Below, the density, volume per atom and formation energy of 7 crystals of space group P3m1 are shown. These values were obtained from PBE calculations in VASP 6.6.1. The column of mean atomic mass comes from the formula, not from the calculations.

```
crystal	mean atomic mass (u)	density (g/cm³)	volume per atom (Å³)	formation energy (eV/atom)
Si6GeSn	44.98	3.321	22.490	0.1010
ZrNb3Si2C6	41.51	5.160	13.361	-0.0257
Si3GeO8	23.74	2.163	18.228	-2.4605
RbAgGeF6	42.22	4.103	17.088	-2.2720
HfTiWN3	75.37	11.918	10.502	-1.0943
GaIn5N6	60.66	6.548	15.382	0.0379
TiMoSeS	63.71	6.711	15.765	-0.6966
```

- The volume per atom ranges from 10.502 Å³ for HfTiWN3 to 22.490 Å³ for Si6GeSn.
- On the whole, the volume per atom is smaller in crystals whose density is higher. The trend is not without exceptions.
- Against this tendency, the volume per atom of TiMoSeS (15.765 Å³) is larger than that of ZrNb3Si2C6 (13.361 Å³), although TiMoSeS has a higher density (6.711 g/cm³ against 5.160 g/cm³).
- For TiMoSeS, more volume is taken up per atom than for ZrNb3Si2C6. Its atoms are heavier on average, with 63.71 u against 41.51 u. Because density is mean atomic mass divided by volume per atom, this higher mass makes TiMoSeS the denser of the two.
- The crystals that contain germanium number 3. A mean volume per atom of 19.269 Å³ is found for them, against 13.753 Å³ for the rest.